Listed below are mean nearest-neighbour distance, estimated Vickers hardness and formation energy of 15 crystals that contain phosphorus. Every value was calculated with PET-MAD-S 1.6 using UPET.

\begin{tabular}{lrrr}
\hline
crystal & mean nearest-neighbour distance (Å) & estimated Vickers hardness (GPa) & formation energy (eV/atom) \\
\hline
Ga5As4P (I-4m2) & 2.43 & 6.34 & -0.454 \\
Al4In2As5P (Pm) & 2.46 & 5.26 & -0.533 \\
GaIn4As3P2 (Imm2) & 2.55 & 4.48 & -0.379 \\
AlIn5P6 (P-4m2) & 2.51 & 4.91 & -0.425 \\
Ga4B2Sb5P (P1) & 2.32 & 7.00 & -0.002 \\
GaIn2Sb2P (P3m1) & 2.62 & 3.76 & -0.238 \\
Al4AsP3 (P-43m) & 2.39 & 6.81 & -0.701 \\
GaIn2As2P (Cm) & 2.47 & 4.84 & -0.397 \\
GaInP2 (P3m1) & 2.41 & 5.76 & -0.402 \\
In4SbAsP2 (Pmm2) & 2.62 & 3.88 & -0.310 \\
Al5InP6 (Pmm2) & 2.38 & 6.61 & -0.669 \\
AlGaInAsP2 (Pmm2) & 2.41 & 5.88 & -0.506 \\
Ga4SbP3 (P-43m) & 2.42 & 6.57 & -0.384 \\
Al5GaP2N4 (P3m1) & 1.97 & 11.27 & -0.974 \\
GaIn3Sb2P2 (Cmm2) & 2.55 & 4.00 & -0.250 \\
\hline
\end{tabular}

With 11.27 GPa, Al5GaP2N4 has the highest estimated Vickers hardness in the table, while GaIn2Sb2P has the lowest, 3.76 GPa. The estimated Vickers hardness and the mean nearest-neighbour distance tend to move in opposite directions: a crystal whose estimated Vickers hardness is higher usually has a smaller mean nearest-neighbour distance. Ga5As4P runs against this: its estimated Vickers hardness is higher than that of GaInP2 (6.34 GPa against 5.76 GPa), yet its mean nearest-neighbour distance, 2.43 Å, is larger than the 2.41 Å of GaInP2. Taking the 10 crystals that contain indium as one group, their mean estimated Vickers hardness is 4.94 GPa, against 7.60 GPa for the rest.